For 8 crystals of space group Pmn2_1, the Young's modulus, Poisson's ratio and volume per atom were calculated with MACE-MPA-0 using MACE, and the results are collected in the following table.

| crystal | Young's modulus (GPa) | Poisson's ratio | volume per atom (Å³) |
|---|---|---|---|
| CsRbPb2Br6 | 13.61 | 0.303 | 39.62 |
| In2SeS | 28.59 | 0.266 | 27.03 |
| Zr2SiPb | 109.94 | 0.280 | 21.43 |
| ZrRuN | 130.34 | 0.372 | 13.31 |
| Sc2ZrPbO6 | 166.66 | 0.310 | 12.92 |
| Nb2MnCrP2 | 258.01 | 0.310 | 13.27 |
| MnRuP2 | 263.99 | 0.268 | 12.47 |
| Co2W2BP | 366.74 | 0.315 | 11.06 |

Of all the entries, CsRbPb2Br6 reaches the largest volume per atom and Co2W2BP the smallest volume per atom, at 39.62 Å³ and 11.06 Å³ respectively. On the whole, a higher Young's modulus goes with a smaller volume per atom in this table. An exception to the tendency is found in Nb2MnCrP2 and Sc2ZrPbO6, where the Young's modulus is higher for Nb2MnCrP2 (258.01 GPa versus 166.66 GPa) while the volume per atom of Nb2MnCrP2 is larger (13.27 Å³ versus 12.92 Å³). A mean volume per atom of 12.27 Å³ is found for the 3 crystals that contain phosphorus, compared with 22.86 Å³ for the others. It should be kept in mind that such calculations say nothing about whether every one of these crystals can be made. Some exist only on paper.